## Comparison of Debye temperature, basal-plane thermal expansion coefficient at 300 K and Grüneisen parameter across crystals of space group P3m1 that contain sulfur

The table below lists the Debye temperature, basal-plane thermal expansion coefficient at 300 K and Grüneisen parameter of 9 crystals of space group P3m1 that contain sulfur, all calculated with PET-OMAD-S in UPET.

\begin{tabular}{lrrr}
\hline
crystal & elastic Debye temperature (K) & basal-plane thermal expansion coefficient at 300 K (×10⁻⁶/K) & Grüneisen parameter at 300 K \\
\hline
LuCuS2 & 217.02 & 18 & 0.880 \\
MgZnSeS & 284.99 & 8 & 0.693 \\
Zn2SeS & 308.36 & 7 & 0.786 \\
Zn2BeS3 & 414.71 & 7 & 0.823 \\
ZnBeS2 & 472.30 & 6 & 0.729 \\
CdZnS2 & 269.07 & 6 & 0.611 \\
Mg2TeS & 209.65 & 4 & 0.302 \\
CdHgSeS & 163.87 & 3 & 0.487 \\
MgHgS2 & 200.27 & 2 & 0.429 \\
\hline
\end{tabular}

Crystals with a larger basal-plane thermal expansion coefficient at 300 K mostly show a larger Grüneisen parameter as well, with some exceptions. Comparing MgZnSeS and Zn2SeS shows an exception. The basal-plane thermal expansion coefficient at 300 K is larger for MgZnSeS (8 ×10⁻⁶/K) than for Zn2SeS (7 ×10⁻⁶/K). The Grüneisen parameter, however, is smaller for MgZnSeS (0.693) than for Zn2SeS (0.786). Of all the entries, LuCuS2 comes out with the largest basal-plane thermal expansion coefficient at 300 K (18 ×10⁻⁶/K) and MgHgS2 with the smallest basal-plane thermal expansion coefficient at 300 K (2 ×10⁻⁶/K).